All values in the table are calculated. They cover the distance to the site's neighbours, maximum gap near the Fermi level and change in volume per atom of 11 point defects in crystals that contain phosphorus and come from PBE runs in VASP 6.6.1.

```json
[
  {"crystal": "GaP", "crystal structure": "wurtzite", "defect": "Pb-doped, cell of 36 atoms", "mean distance to neighbours (Å)": 2.669, "max. gap near the Fermi level (eV)": 0.48, "change in volume (%)": 2.555},
  {"crystal": "Al2Ga2As3P", "crystal structure": "P3m1", "defect": "8.33% Te", "mean distance to neighbours (Å)": 2.719, "max. gap near the Fermi level (eV)": 0.78, "change in volume (%)": 2.399},
  {"crystal": "AlBP2", "crystal structure": "Pm", "defect": "Si-doped, cell of 24 atoms", "mean distance to neighbours (Å)": 2.241, "max. gap near the Fermi level (eV)": 0.50, "change in volume (%)": 0.171},
  {"crystal": "Al5GaP6", "crystal structure": "C222", "defect": "Se-doped, cell of 24 atoms", "mean distance to neighbours (Å)": 2.544, "max. gap near the Fermi level (eV)": 1.49, "change in volume (%)": 0.655},
  {"crystal": "Al2Ga3InP6", "crystal structure": "P3m1", "defect": "11.1% Si", "mean distance to neighbours (Å)": 2.308, "max. gap near the Fermi level (eV)": 0.49, "change in volume (%)": -0.238},
  {"crystal": "Al7As6P", "crystal structure": "Imm2", "defect": "Ge-doped, cell of 28 atoms", "mean distance to neighbours (Å)": 2.528, "max. gap near the Fermi level (eV)": 0.84, "change in volume (%)": 0.761},
  {"crystal": "Al2AsP", "crystal structure": "Cm", "defect": "Sn-doped, cell of 36 atoms", "mean distance to neighbours (Å)": 2.598, "max. gap near the Fermi level (eV)": 1.45, "change in volume (%)": 1.058},
  {"crystal": "Li2ZnCdP2", "crystal structure": "P-4m2", "defect": "6.25% Pb", "mean distance to neighbours (Å)": 2.753, "max. gap near the Fermi level (eV)": 0.78, "change in volume (%)": 4.512},
  {"crystal": "Na3P", "crystal structure": "P6_3/mmc", "defect": "Sb-doped, cell of 24 atoms", "mean distance to neighbours (Å)": 3.193, "max. gap near the Fermi level (eV)": 0.37, "change in volume (%)": 4.399},
  {"crystal": "Al5AsP4", "crystal structure": "I-4", "defect": "Ge-doped, cell of 40 atoms", "mean distance to neighbours (Å)": 2.464, "max. gap near the Fermi level (eV)": 1.39, "change in volume (%)": 0.279},
  {"crystal": "Ga2AsP", "crystal structure": "R3m", "defect": "12.5% Si", "mean distance to neighbours (Å)": 2.401, "max. gap near the Fermi level (eV)": 0.64, "change in volume (%)": 0.553}
]
```

On the whole, the distance to the site's neighbours is larger where the change in volume per atom is larger. Not every pair fits. Pb-doped GaP has a change in volume per atom of 2.555 % and Al2Ga2As3P with 8.33% Te one of 2.399 %, yet the distance to the site's neighbours of Pb-doped GaP (2.669 Å) is smaller than that of Al2Ga2As3P with 8.33% Te (2.719 Å). The largest distance to the site's neighbours belongs to Sb-doped Na3P (3.193 Å), the smallest distance to the site's neighbours to Si-doped AlBP2 (2.241 Å). The 7 crystals that contain aluminium have a mean distance to the site's neighbours of 2.486 Å, against 2.754 Å for the rest.